### Calculated volume per atom, density and formation energy of crystals that contain tungsten

Calculated values (PBEsol, VASP 6.6.1) of the volume per atom, density and formation energy are tabulated for 12 crystals that contain tungsten. Values of mean atomic mass follow directly from the chemical formula.

| crystal | structure | mean atomic mass (u) | volume per atom (Å³) | density (g/cm³) | formation energy (eV/atom) |
|---|---|---|---|---|---|
| WAs2 | I4/mmm | 111.23 | 17.71 | 10.4 | 0.18 |
| W2Mo4Si3 | C2 | 92.86 | 17.35 | 8.9 | 0.37 |
| NbPt4W6Mo | Pm | 172.68 | 15.57 | 18.4 | −0.05 |
| WMo | I4_1/amd | 139.90 | 15.54 | 14.9 | 0.00 |
| TaW3Si3Ge | Pmm2 | 111.17 | 14.97 | 12.3 | 0.02 |
| WMoO6 | P4/nmm | 46.97 | 13.95 | 5.6 | −2.10 |
| W2Si3Ge | Pm | 87.43 | 13.76 | 10.5 | −0.33 |
| IrWMoO9 | P4mm | 51.33 | 13.53 | 6.3 | −1.55 |
| TcWO6 | P4/mmm | 47.10 | 13.36 | 5.9 | −1.83 |
| FeWSi2 | Amm2 | 73.96 | 12.94 | 9.5 | −0.11 |
| HfW2SiO10 | Pmm2 | 52.45 | 12.35 | 7.1 | −2.39 |
| NbW2C3 | Cm | 82.77 | 10.63 | 12.9 | −0.22 |

The formation energy and the volume per atom tend to increase together. Against the tendency, the volume per atom of FeWSi2 is smaller than that of WMoO6 (12.94 Å³ against 13.95 Å³), although FeWSi2 has the higher formation energy (−0.11 eV/atom against −2.10 eV/atom).

NbW2C3 and TcWO6 likewise depart from the tendency. The formation energy of NbW2C3 is higher (−0.22 eV/atom against −1.83 eV/atom), but its volume per atom, at 10.63 Å³, is smaller than the 13.36 Å³ of TcWO6. The volume per atom of WAs2, 17.71 Å³, is the largest volume per atom in the table. At the other end stands NbW2C3 with 10.63 Å³.